A comparison of minimum direct gaps in crystals that contain boron

The table gives calculated values of the minimum direct gaps for 7 crystals that contain boron. The calculations were done in Quantum ESPRESSO with r2SCAN. For the relaxation of the crystal structures, rev-vdW-DF2 was used, a different method from the one behind these values. Unlike the other columns, the mean atomic mass was not calculated in the runs but simply worked out from the formula.

```
crystal	structure	minimum direct gap (eV)	mean atomic mass (u)
BN	zinc blende	9.50	12.41
BN	wurtzite	8.89	12.41
BN	NiAs type	5.38	12.41
BN	Fmm2	5.21	12.41
AlBN2	Pmmn	4.09	16.45
ScBN2	P3m1	2.71	20.95
BP	Fmm2	1.07	20.89
```

- In most cases, a crystal with a higher mean atomic mass has a smaller minimum direct gap.
- ScBN2 and BP go against this tendency. ScBN2 has the higher mean atomic mass of the two (20.95 u against 20.89 u), but its minimum direct gap (2.71 eV) is larger than that of BP (1.07 eV).
- BN (zinc blende) has the largest minimum direct gap in the table (9.50 eV), while the smallest minimum direct gap belongs to BP (1.07 eV).